Films with (10-10) faces: mean nearest-neighbour distance and surface energy

The following table covers 8 films with (10-10) faces. The mean nearest-neighbour distance and surface energy given there were calculated in LAMMPS with MEAM.

<table>
<tr><th>crystal</th><th>crystal structure</th><th>film</th><th>mean nearest-neighbour distance (Å)</th><th>surface energy (J/m²)</th></tr>
<tr><td>Y(10-10)</td><td>hcp</td><td>12.5 Å</td><td>3.5785</td><td>1.59</td></tr>
<tr><td>Li5Mg(10-10)</td><td>P-62m</td><td>4.6 Å</td><td>2.9618</td><td>0.38</td></tr>
<tr><td>MgAl(10-10)</td><td>R-3m</td><td>14.0 Å</td><td>2.8977</td><td>0.65</td></tr>
<tr><td>Pt(10-10)</td><td>hcp</td><td>7.2 Å</td><td>2.6665</td><td>1.42</td></tr>
<tr><td>FePd(10-10)</td><td>NiAs type</td><td>9.3 Å</td><td>2.6414</td><td>1.83</td></tr>
<tr><td>NiCu(10-10)</td><td>R-3m</td><td>5.8 Å</td><td>2.4674</td><td>1.59</td></tr>
<tr><td>Co2Cu(10-10)</td><td>P-3m1</td><td>6.4 Å</td><td>2.4389</td><td>1.85</td></tr>
<tr><td>FeCo8Ni3(10-10)</td><td>P-31m</td><td>3.7 Å</td><td>2.3551</td><td>2.11</td></tr>
</table>

The surface energy and the mean nearest-neighbour distance tend to move in opposite directions: crystals with a higher surface energy mostly show a smaller mean nearest-neighbour distance. This does not hold for Y(10-10) and MgAl(10-10). The surface energy of Y(10-10) is higher, at 1.59 J/m² against 0.65 J/m², but its mean nearest-neighbour distance is larger, at 3.5785 Å against 2.8977 Å. At 3.5785 Å, the mean nearest-neighbour distance of Y(10-10) is the largest in the table. That of FeCo8Ni3(10-10), at 2.3551 Å, is the smallest.